# Crystals with the Heusler structure: calculated Fermi velocity and density of states near the Fermi level

Calculations with PBEsol in FLEUR supplied the Fermi velocity and density of states near the Fermi level shown here for 11 crystals with the Heusler structure. Relaxation of the structures had been done with r2SCAN ahead of these runs. Only the formula is needed for the mean atomic mass, so it is not a result of the calculations.

| crystal | mean Fermi velocity (×10⁵ m/s) | mean atomic mass (u) | DOS within 0.2 eV of the Fermi level (states/eV per atom) |
|---|---|---|---|
| GaFeCo2 | 5.925 | 60.9 | 0.289 |
| LiZn2Rh | 8.639 | 60.2 | 0.313 |
| Cu2PdSn | 9.583 | 88.1 | 0.338 |
| CaCdAu2 | 9.255 | 136.6 | 0.383 |
| LiPd2Sn | 8.527 | 84.6 | 0.406 |
| LiPt2Sn | 7.780 | 129.0 | 0.446 |
| MnPd2Sn | 6.532 | 96.6 | 0.464 |
| LiNi2Sn | 5.236 | 60.8 | 0.623 |
| AlCu2Ru | 3.560 | 63.8 | 0.630 |
| TiNi2Sn | 3.035 | 71.0 | 0.665 |
| Co2ReGe | 1.434 | 94.2 | 1.746 |

As a rule, though not always, the entries with a higher density of states near the Fermi level show a lower Fermi velocity. For CaCdAu2 (density of states near the Fermi level 0.383 states/eV per atom, Fermi velocity 9.255 ×10⁵ m/s) and GaFeCo2 (density of states near the Fermi level 0.289 states/eV per atom, Fermi velocity 5.925 ×10⁵ m/s), the tendency fails: the higher density of states near the Fermi level belongs to CaCdAu2, yet its Fermi velocity is higher. Cu2PdSn has the highest Fermi velocity in the table, at 9.583 ×10⁵ m/s, and Co2ReGe the lowest, at 1.434 ×10⁵ m/s.